This table holds 8 crystals of space group I-4m2. Each row gives the mean nearest-neighbour distance, elastic constant C12 and Young's modulus, calculated with PBE in SIESTA.

```
crystal	mean nearest-neighbour distance (Å)	C12 (GPa)	Young's modulus (GPa)
HfSi2SnO8	1.73	48.76	235.63
Zn4CdS5	2.37	40.96	73.31
AlIn2As3	2.60	22.10	74.25
Si4SnC5	1.94	20.97	357.53
ZnCd2Te3	2.79	20.20	34.49
GaTlF4	2.01	17.54	14.33
AlGa2Sb3	2.70	15.97	71.94
CsGaF4	2.03	11.33	14.65
```

The elastic constant C12 ranges from 11.33 GPa for CsGaF4 to 48.76 GPa for HfSi2SnO8. The Young's modulus and the elastic constant C12 tend to rise together. A higher Young's modulus usually goes with a higher elastic constant C12. Zn4CdS5 has a Young's modulus of 73.31 GPa and an elastic constant C12 of 40.96 GPa. Si4SnC5 has a higher Young's modulus, 357.53 GPa. Its elastic constant C12, 20.97 GPa, is nonetheless lower. This pair goes against the trend.